This table holds calculated minimum optical phonon frequency, minimum direct gap, birefringence and mean nearest-neighbour distance for 11 crystals that contain nitrogen. The calculations used LDA and were run in VASP.

| crystal | structure | min. optical phonon at Γ (cm⁻¹) | minimum direct gap (eV) | birefringence, extraordinary less ordinary index | mean nearest-neighbour distance (Å) |
|---|---|---|---|---|---|
| Li2CN2 | I4/mmm | 294 | 3.43 | 0.4620 | 1.5433 |
| BN | wurtzite | 475 | 8.27 | 0.0373 | 1.5505 |
| InB3N4 | P-43m | 277 | 3.41 | 0.0000 | 1.6939 |
| CuPN2 | I-42d | 127 | 2.10 | -0.0335 | 1.7449 |
| MgBe2N2 | P-3m1 | 337 | 5.46 | 0.0699 | 1.8339 |
| AlN | wurtzite | 239 | 4.37 | 0.0518 | 1.8800 |
| GaAl3N4 | P-43m | 248 | 3.36 | 0.0000 | 1.8897 |
| Al2GaInN4 | I-4 | 179 | 2.23 | -0.0173 | 1.9210 |
| Li3N | P6_3/mmc | 244 | 2.10 | 0.1796 | 2.0073 |
| Th2SeN2 | I4/mmm | 67 | 1.69 | -0.2297 | 2.5221 |
| Th2TeN2 | I4/mmm | 72 | 1.46 | -0.3068 | 2.5620 |

- Of the crystals in the table, Li2CN2 has the highest birefringence, at 0.4620, and Th2TeN2 has the lowest birefringence, at -0.3068.
- Crystals with a higher birefringence mostly have a higher minimum optical phonon frequency as well.
- Li3N does not follow this: its birefringence is higher than that of BN (0.1796 against 0.0373), yet its minimum optical phonon frequency is lower (244 cm⁻¹ against 475 cm⁻¹).
- AlN and InB3N4 likewise do not follow the tendency. With 0.0518 against 0.0000, AlN has the higher birefringence, while its minimum optical phonon frequency, 239 cm⁻¹, is lower than the 277 cm⁻¹ of InB3N4.